Transverse speed of sound, formation energy and longitudinal speed of sound for crystals that contain niobium

Using PET-OMat-S+D3(BJ) as implemented in UPET, the transverse speed of sound, formation energy and longitudinal speed of sound were calculated for 14 crystals that contain niobium. The results are shown below.

| crystal | structure | transverse speed of sound (km/s) | formation energy (eV/atom) | longitudinal speed of sound (km/s) |
|---|---|---|---|---|
| TaNb2Bi3 | Cm | 1.8 | 0.411 | 3.82 |
| NbRuBi | half-Heusler | 2.1 | -0.010 | 4.52 |
| NbInC2 | P6_3mc | 2.5 | 0.604 | 5.59 |
| TaNb2Sb3 | Cm | 2.6 | -0.118 | 4.81 |
| Nb3Al3N8 | Pm | 3.2 | -0.906 | 6.81 |
| TaNb2N3 | Cm | 4.6 | -1.236 | 7.84 |
| NbRuAs | half-Heusler | 2.7 | -0.416 | 5.61 |
| TaNbBi2 | C2 | 1.8 | 0.458 | 3.77 |
| TaNbSb2 | C2 | 2.5 | -0.083 | 4.72 |
| NbGaC2 | P6_3mc | 2.9 | 0.420 | 6.21 |
| TaNbN2 | C2 | 4.4 | -1.248 | 7.51 |
| NbRuP | half-Heusler | 3.1 | -0.520 | 6.34 |
| TaNb2P3 | Cm | 3.8 | -1.044 | 6.67 |
| NbRuSb | half-Heusler | 2.7 | -0.377 | 5.53 |

Here the formation energy and the transverse speed of sound tend to move in opposite directions. Not every pair follows this. Although NbInC2 has a higher formation energy than TaNb2Bi3 (0.604 eV/atom against 0.411 eV/atom), its transverse speed of sound is higher (2.5 km/s against 1.8 km/s).